## The volume per atom, elastic constant C44 and bulk modulus of crystals of space group I4/mmm

For this report I calculated the volume per atom, elastic constant C44 and bulk modulus of 9 crystals of space group I4/mmm, using SevenNet-l3i5 in SevenNet, and the results are gathered in the table below. It should be said that the mean atomic mass is taken from the formula and is not an output of the calculations.

| crystal | volume per atom (Å³) | mean atomic mass (u) | C44 (GPa) | bulk modulus (GPa) |
|---|---|---|---|---|
| Sn | 28.111 | 118.71 | 1.41 | 45 |
| CoIrRu2 | 13.444 | 113.32 | 143.08 | 290 |
| BaTiSb2 | 31.303 | 107.18 | 16.87 | 40 |
| TiTa2V2C5 | 10.298 | 57.17 | 117.71 | 309 |
| Na4MnTe2Cl2 | 26.685 | 52.56 | 7.20 | 18 |
| Zr5CN4 | 12.485 | 52.42 | 105.08 | 242 |
| Sr2SiO4 | 12.364 | 38.19 | 67.97 | 130 |
| Li4CuF5 | 9.603 | 18.63 | 22.82 | 63 |
| TiH2 | 7.176 | 16.63 | 44.86 | 160 |

Crystals whose elastic constant C44 is higher mostly turn out to have a higher bulk modulus as well. CoIrRu2 goes against this. Its elastic constant C44 is higher than that of TiTa2V2C5 (143.08 GPa against 117.71 GPa), yet its bulk modulus is lower (290 GPa against 309 GPa).